### Selenium vacancies in crystals that contain sulfur: maximum gap near the Fermi level and outward shift of the neighbours

This table holds calculated maximum gap near the Fermi level and outward shift of the neighbours for 11 selenium vacancies in crystals that contain sulfur. The method was LDA, and the program was CP2K.

```
crystal	crystal structure	defect	max. gap near the Fermi level (eV)	mean outward shift of neighbours (Å)
ZnCd2SeS2	I-4m2	Se vacancy, cell of 29 atoms	1.1	-0.5
Ge2SeS	–	Se vacancy, sheet, cell of 31 atoms	0.8	-0.4
Zn3SeS2	P3m1	Se vacancy (site 1 of 2), cell of 35 atoms	1.4	-0.4
GaIn3Se3S	P3m1	Se vacancy (site 1 of 3), cell of 31 atoms	0.4	-0.3
Ga3InSe3S	P3m1	Se vacancy (site 1 of 3), cell of 31 atoms	0.4	-0.3
In4TeSe2S	P3m1	Se vacancy (site 1 of 2), cell of 31 atoms	0.2	-0.2
Zn2SeS	P-4m2	Se vacancy, cell of 31 atoms	1.9	-0.2
Ga2SeS	P6_3mc	Se vacancy, −1.5% biaxial strain in the (0001) plane, cell of 31 atoms	0.4	-0.2
Hg2SeS	P-4m2	Se vacancy, cell of 31 atoms	0.4	-0.2
Pb2SeS	R-3m	Se vacancy, cell of 27 atoms	0.3	-0.1
Pb4TeSeS2	C2/m	Se vacancy, cell of 31 atoms	0.2	-0.1
```

The maximum gap near the Fermi level averages 1.5 eV among the 3 crystals that contain zinc and 0.4 eV among the rest. Where the maximum gap near the Fermi level is larger, the outward shift of the neighbours is mostly smaller. The Se vacancy in Zn2SeS and the Se vacancy in Ge2SeS go against this tendency. The maximum gap near the Fermi level of the Se vacancy in Zn2SeS is 1.9 eV and that of the Se vacancy in Ge2SeS is 0.8 eV, but the outward shift of the neighbours of the Se vacancy in Zn2SeS, -0.2 Å, is larger than that of the Se vacancy in Ge2SeS, -0.4 Å.